Ionisation energy, band gap and electron affinity of films that contain tellurium

This table shows the ionisation energy, band gap and electron affinity of 6 films that contain tellurium. None of the values is measured: all were calculated in CP2K 2026.2 with PBE. The crystal structures were relaxed beforehand with r2SCAN, a different method from the one used for these values.

```
crystal            crystal structure   film  ionisation energy (eV)  band gap (eV)  electron affinity (eV)
Cd2HgTeS2(11-20)                P3m1  6.4 Å                    5.40           1.46                   3.937
Hg5Te2S3(11-20)                  R3m  6.6 Å                    5.37           1.18                   4.189
ZnCdTe2(010)                      Cm  8.8 Å                    5.22           1.62                   3.604
Hg3Te2Se(100)                  I-4m2  4.5 Å                    5.01           1.05                   3.964
GaIn3Te4(100)                  I-42m  4.1 Å                    4.94           0.66                   4.283
Ge2SnTe2Se(11-20)               P3m1  4.2 Å                    4.88           0.90                   3.981
```

Among the crystals in the table, Cd2HgTeS2(11-20) has the highest ionisation energy (5.40 eV), and Ge2SnTe2Se(11-20) has the lowest ionisation energy (4.88 eV). There is a tendency in the table for the ionisation energy to be higher where the band gap is larger. ZnCdTe2(010) and Cd2HgTeS2(11-20) are one example that goes against this tendency. ZnCdTe2(010) has the larger band gap (1.62 eV against 1.46 eV), but its ionisation energy is lower: 5.22 eV against 5.40 eV. Among the crystals, 3 contain mercury. Their mean ionisation energy is 5.26 eV, against 5.01 eV for the other crystals.